For 18 crystals that contain barium, the density, Poisson's ratio, volume per atom and Young's modulus were calculated with PET-OMat-S using UPET, and the values are given below.

```
crystal	density (g/cm³)	Poisson's ratio	volume per atom (Å³)	Young's modulus (GPa)
BaCaMg4P4 (P2/m)	2.79	0.216	23.73	90
KBaV2O6 (Fm-3m)	5.14	0.226	12.10	262
BaSrMg4Sb4 (P2/m)	4.20	0.235	32.02	59
BaZrAl2O6 (P4/mmm)	5.83	0.242	10.78	285
Ba2CaTeO6 (Fm-3m)	5.81	0.248	15.39	157
BaSrZr2O6 (Fm-3m)	5.62	0.248	14.87	226
Ba2PBr (R-3m)	4.17	0.255	38.42	37
BaSn2 (P-3m1)	5.65	0.260	36.68	41
Ba4Y2ScGaSe10 (Cm)	4.93	0.271	30.56	42
BaSnS2 (R-3m)	4.50	0.275	29.50	61
Cs8BaPbBr12 (R-3)	3.81	0.283	46.92	12
Ba4Zn2Bi2AsP (Cm)	5.76	0.287	34.70	39
BaFeAgAs2 (I-4m2)	6.44	0.302	23.27	52
BaHg2SnSe4 (I222)	6.54	0.306	30.88	35
BaSrRu2O6 (Fm-3m)	6.72	0.308	12.92	176
Ba2WMoO8 (I-4)	5.38	0.317	17.56	60
BaFeHgAs2 (I-4m2)	7.33	0.342	24.64	45
BaSc2Zr (P-6m2)	4.51	0.360	29.32	31
```

The highest Young's modulus in the table is found for BaZrAl2O6 (285 GPa), the lowest for Cs8BaPbBr12 (12 GPa). Crystals with a higher Young's modulus tend to have a smaller volume per atom. One exception is given by BaSrMg4Sb4, whose Young's modulus (59 GPa) is higher than that of BaSc2Zr (31 GPa) while its volume per atom (32.02 Å³) is larger than that of BaSc2Zr (29.32 Å³). A deviation of the same kind is observed for BaSn2 relative to BaHg2SnSe4. The Young's modulus of BaSn2 is higher, at 41 GPa against 35 GPa, but a larger volume per atom is obtained for it (36.68 Å³ against 30.88 Å³). The Young's modulus of BaSrMg4Sb4, 59 GPa, is close to that of Ba2WMoO8, 60 GPa. The volume per atom, however, is 32.02 Å³ for BaSrMg4Sb4 and 17.56 Å³ for Ba2WMoO8. Among the crystals, 6 contain oxygen. Their mean Young's modulus is 194 GPa, against 45 GPa for the remainder.